The cohesive energies reported here for 10 crystals with the rock-salt structure are calculated values. They were obtained with VASP, using Hartree-Fock. The crystal structures were relaxed beforehand with AFQMC. The mean atomic mass depends only on the chemical formula and is therefore not a result of the calculations.

```
crystal  cohesive energy (eV/atom)  mean atomic mass (u)
BeO                            4.1                  12.5
CaO                            3.7                  28.0
PbTe                           1.3                 167.4
MgS                            2.8                  28.2
PbS                            1.7                 119.6
MgO                            3.6                  20.2
MgTe                           1.8                  76.0
CdS                            1.5                  72.2
BaO                            3.1                  76.7
SrO                            3.3                  51.8
```

In general, a higher cohesive energy is accompanied by a lower mean atomic mass. This trend is not followed by BaO and CdS. For BaO, the cohesive energy is 3.1 eV/atom and the mean atomic mass is 76.7 u, while for CdS they are 1.5 eV/atom and 72.2 u. Thus the cohesive energy of BaO is higher, but its mean atomic mass is higher. With 4.1 eV/atom, BeO has the highest cohesive energy of all crystals in the table, whereas the cohesive energy of PbTe is lowest, at 1.3 eV/atom. The mean cohesive energy amounts to 3.6 eV/atom for the 5 crystals that contain oxygen and to 1.8 eV/atom for all other crystals in the table. The cohesive energy varies non-monotonically down the group in the series BeO 4.1 eV/atom, MgO 3.6 eV/atom, CaO 3.7 eV/atom, SrO 3.3 eV/atom, BaO 3.1 eV/atom.